### Lattice parameter c, density of states near the Fermi level and mean nearest-neighbour distance of crystals of space group Cmm2 that contain carbon: calculated values

For 14 crystals of space group Cmm2 that contain carbon, the lattice parameter c, density of states near the Fermi level and mean nearest-neighbour distance given here were obtained from calculations with r2SCAN, performed in VASP. These calculations make no statement about whether the crystals can all be obtained, and certain of them are known only as computed structures.

| crystal | c (Å) | DOS within 0.2 eV of the Fermi level (states/eV per atom) | mean nearest-neighbour distance (Å) |
|---|---|---|---|
| Si3Ge2PbC2 | 5.37 | 0.3 | 2.1054 |
| Mo3Ge2PbC2 | 5.76 | 0.6 | 2.2134 |
| HfSi3Ge2C2 | 5.55 | 0.2 | 2.0558 |
| Si5C3 | 5.25 | 0.3 | 1.8060 |
| Si3Ge2SnC2 | 5.32 | 0.2 | 2.0806 |
| Ta3Ge2PbC2 | 5.71 | 0.6 | 2.2569 |
| Zr3NbGe2C2 | 6.38 | 0.5 | 2.2071 |
| Si5GeC2 | 5.04 | 0.1 | 2.0739 |
| Hf3Ge2PbC2 | 5.94 | 0.5 | 2.2839 |
| Zr3TaGe2C2 | 6.36 | 0.4 | 2.2053 |
| Zr3Ge2PbC2 | 6.01 | 0.5 | 2.2796 |
| Zr3HfGe2C2 | 6.46 | 0.8 | 2.2364 |
| TaSi3Ge2C2 | 5.43 | 0.3 | 2.0418 |
| NbSi3Ge2C2 | 5.43 | 0.4 | 2.0441 |

The largest lattice parameter c in the table belongs to Zr3HfGe2C2, with 6.46 Å. The smallest lattice parameter c is that of Si5GeC2, with 5.04 Å. The density of states near the Fermi level and the lattice parameter c vary largely in the same direction: a higher density of states near the Fermi level usually coincides with a larger lattice parameter c. A counterexample is provided by Ta3Ge2PbC2 and Zr3TaGe2C2. With a density of states near the Fermi level of 0.6 states/eV per atom, Ta3Ge2PbC2 exceeds the 0.4 states/eV per atom of Zr3TaGe2C2 in this respect, yet its lattice parameter c is smaller: 5.71 Å, as opposed to 6.36 Å for Zr3TaGe2C2. Another exception concerns Si3Ge2PbC2, whose density of states near the Fermi level of 0.3 states/eV per atom is higher than the 0.2 states/eV per atom of HfSi3Ge2C2, while its lattice parameter c of 5.37 Å is nonetheless smaller than the 5.55 Å of HfSi3Ge2C2. On average, the lattice parameter c is 6.30 Å for the 4 crystals that contain zirconium and 5.48 Å for the others.